Below are 16 point defects in crystals that contain lead. For each, the table gives defect formation energy and maximum shift of a host atom as calculated with PBE in VASP.

```
crystal      crystal structure                                            defect  defect formation energy (eV)  max. shift of a host atom (Å)
TiTaPb2O6               P4/mmm                 Ti interstitial, cell of 31 atoms                           2.4                           0.69
ZrHfPb2O6                  R3m        Pb vacancy (site 2 of 2), cell of 29 atoms                           4.6                           0.16
Zn3Sn2PbP6               P-4m2         P vacancy (site 3 of 3), cell of 23 atoms                           0.6                           0.42
Si4Ge6SnPb                  Pm                 Pb interstitial, cell of 25 atoms                           3.2                           2.26
Pb2SeS                    R-3m                S-on-Se antisite, cell of 28 atoms                           0.1                           0.06
Ca3PbF8                  Pm-3m               Pb-on-Ca antisite, cell of 24 atoms                           4.8                           0.11
TiPbSO2                   P4mm                       S vacancy, cell of 29 atoms                           2.8                           0.20
TiPbSb2                    R3m               Ti-on-Pb antisite, cell of 28 atoms                           0.5                           0.41
Ag5Pb2O6                 P-31m        Ag vacancy (6-fold site), cell of 25 atoms                           0.5                           0.12
Sn4Pb2Se3S3                 Pm        Sn vacancy (site 1 of 4), cell of 23 atoms                           1.1                           0.30
ZrTi2Pb3O9                P4mm         O vacancy (site 4 of 6), cell of 29 atoms                           5.1                           0.09
Li4PbSe2I2              P4/mmm  Pb-on-I antisite (4-fold site), cell of 36 atoms                           2.5                           0.13
Si4GePb                   P3m1        Si vacancy (site 1 of 4), cell of 23 atoms                           2.0                           0.38
Si6SnPb                    R3m               Si-on-Sn antisite, cell of 32 atoms                          -0.3                           0.18
Na2MgPb               P6_3/mmc                      Pb vacancy, cell of 31 atoms                           1.9                           0.07
Nb6SnPb                   Pm-3               Nb-on-Sn antisite, cell of 32 atoms                           0.2                           0.02
```

- There is no clear link between maximum shift of a host atom and defect formation energy here.
- The maximum shift of a host atom of the Pb interstitial in Si4Ge6SnPb is 2.26 Å, the largest here. The maximum shift of a host atom of the Nb-on-Sn antisite in Nb6SnPb is 0.02 Å, the smallest here.
- The 3 crystals that contain silicon have a mean maximum shift of a host atom of 0.94 Å. The others have a mean maximum shift of a host atom of 0.21 Å.

The energies listed assume neutral defects and the pure elements as the source and sink of atoms.